Point defects in crystals that contain scandium compared by maximum shift of a host atom and defect formation energy

The table collects calculated maximum shift of a host atom and defect formation energy for 7 point defects in crystals that contain scandium. The method was PBEsol, and the program GPAW 26.7.0.

```json
[
  {"crystal": "ScAlInN3", "crystal structure": "P3m1", "defect": "N vacancy (next to 3 In and 3 Sc), −1.5% biaxial strain in the (0001) plane, cell of 23 atoms", "max. shift of a host atom (Å)": 0.05, "defect formation energy (eV)": 2.7},
  {"crystal": "ScZn", "crystal structure": "CsCl type", "defect": "Zn vacancy, cell of 31 atoms", "max. shift of a host atom (Å)": 0.06, "defect formation energy (eV)": 0.9},
  {"crystal": "ScAl2InN4", "crystal structure": "P2/m", "defect": "Sc-on-Al antisite (site 1 of 2), cell of 32 atoms", "max. shift of a host atom (Å)": 0.09, "defect formation energy (eV)": -1.3},
  {"crystal": "ScTaC2", "crystal structure": "R-3m", "defect": "Ta vacancy, cell of 27 atoms", "max. shift of a host atom (Å)": 0.11, "defect formation energy (eV)": 9.7},
  {"crystal": "ScRh", "crystal structure": "CsCl type", "defect": "Rh-on-Sc antisite, cell of 32 atoms", "max. shift of a host atom (Å)": 0.13, "defect formation energy (eV)": 0.2},
  {"crystal": "ScZnInO4", "crystal structure": "R3m", "defect": "F interstitial, cell of 29 atoms", "max. shift of a host atom (Å)": 0.29, "defect formation energy (eV)": -0.9},
  {"crystal": "ScSbTe2Se", "crystal structure": "–", "defect": "Se-on-Sb antisite, sheet, cell of 35 atoms", "max. shift of a host atom (Å)": 0.43, "defect formation energy (eV)": 1.0}
]
```

The defect formation energy and the maximum shift of a host atom of these crystals do not appear to be related in any clear way. The highest defect formation energy in the table belongs to the Ta vacancy in ScTaC2, at 9.7 eV, and the lowest to the Sc-on-Al antisite in ScAl2InN4, at -1.3 eV. The defects are neutral, and their energies refer to atoms exchanged with the pure elements.